**Mean nearest-neighbour distance and density across crystals of space group Imm2, computed values**

Each of the 11 crystals of space group Imm2 in the table was calculated with BEEF-vdW in VASP, and the columns give the mean nearest-neighbour distance and density that came out.

```
crystal    mean nearest-neighbour distance (Å)  density (g/cm³)
CaHf2PbO6                                2.165             8.47
BaHf2PbO6                                2.190             8.99
SrHf2PbO6                                2.194             8.78
V3Ir4W                                   2.535            16.02
Ga5Sb2As3                                2.539             5.10
Cu2SiTe3                                 2.578             5.43
Cu2GeTe3                                 2.617             5.66
W4Si3Ge5                                 2.651            11.09
VIr4W3                                   2.654            18.84
Cu2SnTe3                                 2.662             5.71
In5Sb2As3                                2.733             5.25
```

The density does not follow the mean nearest-neighbour distance in any clear way across these crystals. The density rises step by step in the series Cu2SiTe3 5.43 g/cm³, Cu2GeTe3 5.66 g/cm³, Cu2SnTe3 5.71 g/cm³, where only one element changes, each time to the one below it in the same group.